## Films with (110) faces: surface energy and mean nearest-neighbour distance

The following 20 films with (110) faces were calculated with PBEsol, using VASP 6.6.1. For each crystal the table shows the surface energy and mean nearest-neighbour distance.

| crystal | crystal structure | film | surface energy (J/m²) | mean nearest-neighbour distance (Å) |
|---|---|---|---|---|
| TaVRu2(110) | P4/mmm | 4.1 Å | 2.8 | 2.51 |
| TiTaSi4(110) | F222 | 8.3 Å | 2.7 | 2.51 |
| TiV2W(110) | Heusler | 6.5 Å | 2.6 | 2.57 |
| Al2CoRu(110) | Heusler | 4.1 Å | 2.6 | 2.50 |
| Al4CoRh2Ru(110) | P4mm | 8.3 Å | 2.4 | 2.49 |
| AlGaCo2(110) | P4/mmm | 6.0 Å | 2.1 | 2.41 |
| TiCo(110) | CsCl type | 16.6 Å | 2.0 | 2.49 |
| TaNbC2(110) | P4/mmm | 4.5 Å | 1.9 | 2.13 |
| RuSi(110) | CsCl type | 12.4 Å | 1.9 | 2.47 |
| HfTiCN(110) | P4/mmm | 4.4 Å | 1.9 | 2.12 |
| TiAg(110) | P4/nmm | 6.1 Å | 1.8 | 2.77 |
| TiCoBi(110) | half-Heusler | 4.2 Å | 1.5 | 2.29 |
| ZrAlMoN3(110) | I4mm | 4.3 Å | 1.4 | 2.04 |
| Al4Ni(110) | I4/m | 4.3 Å | 1.3 | 2.52 |
| GaAlN2(110) | P4/mmm | 6.2 Å | 1.3 | 2.04 |
| Al7Co(110) | P2/m | 7.2 Å | 1.0 | 2.58 |
| AlP(110) | zinc blende | 7.7 Å | 1.0 | 2.33 |
| LiAg2Sn(110) | Heusler | 4.6 Å | 0.7 | 2.77 |
| AlSb(110) | Cmcm | 12.5 Å | 0.5 | 2.75 |
| CsTlICl(110) | P4mm | 3.4 Å | 0.1 | 3.10 |

For this set of crystals, the mean nearest-neighbour distance does not follow the surface energy in any obvious way. If we separate out the 4 crystals that contain ruthenium, their mean surface energy comes to 2.4 J/m², against 1.5 J/m² for the rest. The surface energy is highest for TaVRu2(110) (2.8 J/m²) and lowest for CsTlICl(110) (0.1 J/m²).